### Calculated distance to the site's neighbours and change in volume per atom of tin-doped crystals

Calculated values of the distance to the site's neighbours and change in volume per atom for 8 tin-doped crystals are summarized below. The calculations used SevenNet-l3i5 as implemented in SevenNet 0.13.0.

```
crystal    crystal structure                                                                defect  mean distance to neighbours (Å)  change in volume (%)
Ga3AlN4               Pmc2_1                                            Sn-doped, cell of 32 atoms                             2.09                 3.003
CuAsN2                 I-42d                                            Sn-doped, cell of 32 atoms                             2.09                 2.735
Na3VO4                 I-42m   Sn-doped, +2.4% biaxial strain in the (001) plane, cell of 32 atoms                             1.98                 2.383
SrTiO3                I4/mcm                                            Sn-doped, cell of 40 atoms                             2.05                 1.530
Al2Pt           antifluorite                                            Sn-doped, cell of 24 atoms                             2.69                 1.316
GaInP2                Pmn2_1  Sn-doped, −2.25% biaxial strain in the (001) plane, cell of 32 atoms                             2.53                 1.011
Ba2Cu2SbP              P-6m2                                            Sn-doped, cell of 24 atoms                             2.55                 0.317
Al3In                   R-3m   Sn-doped, −1.5% biaxial strain in the (111) plane, cell of 36 atoms                             3.01                 0.073
```

A larger change in volume per atom is mostly accompanied by a smaller distance to the site's neighbours in this set, though not in every case. An example that departs from the trend is Sn-doped Ga3AlN4. Its change in volume per atom of 3.003 % lies above the 2.383 % of Sn-doped Na3VO4, yet its distance to the site's neighbours is larger: 2.09 Å against 1.98 Å. Of all entries, Sn-doped Al3In shows the largest distance to the site's neighbours and Sn-doped Na3VO4 the smallest, at 3.01 Å and 1.98 Å respectively.